**Minimum direct gap, ionisation energy and electron affinity for a set of films with (110) faces**

For 10 films with (110) faces, the minimum direct gap, ionisation energy and electron affinity below were calculated with r2SCAN in VASP. The geometries come from an earlier relaxation with another method, PBE.

```
crystal	crystal structure	film	minimum direct gap (eV)	ionisation energy (eV)	electron affinity (eV)
K2SiF6(110)	Fm-3m	5.8 Å	7.805	8.74	0.932
SiO2(110)	I-42d	8.9 Å	4.201	8.52	4.348
MgO(110)	–	10 Å, Mg at the surface	2.582	4.85	2.268
PbS(110)	rock salt	4.3 Å	2.218	5.02	2.952
BaSe(110)	rock salt	14.1 Å	2.197	4.06	1.979
AgInTe2(110)	I-42d	4.6 Å	1.819	5.63	3.808
AlAs(110)	zinc blende	10.1 Å	1.600	5.62	4.491
CdSe(110)	zinc blende	13.1 Å	1.517	6.00	4.480
PbTe(110)	rock salt	9.3 Å	1.275	4.98	3.777
GaInN2(110)	I-42d	6.8 Å	1.251	5.59	4.548
```

Of these, K2SiF6(110) has the largest minimum direct gap (7.805 eV) and GaInN2(110) the smallest minimum direct gap (1.251 eV). Crystals with a larger electron affinity mostly have a smaller minimum direct gap. The tendency does not hold for SiO2(110) against BaSe(110). With an electron affinity of 4.348 eV against 1.979 eV, SiO2(110) still has a minimum direct gap of 4.201 eV, which is larger than the 2.197 eV of BaSe(110).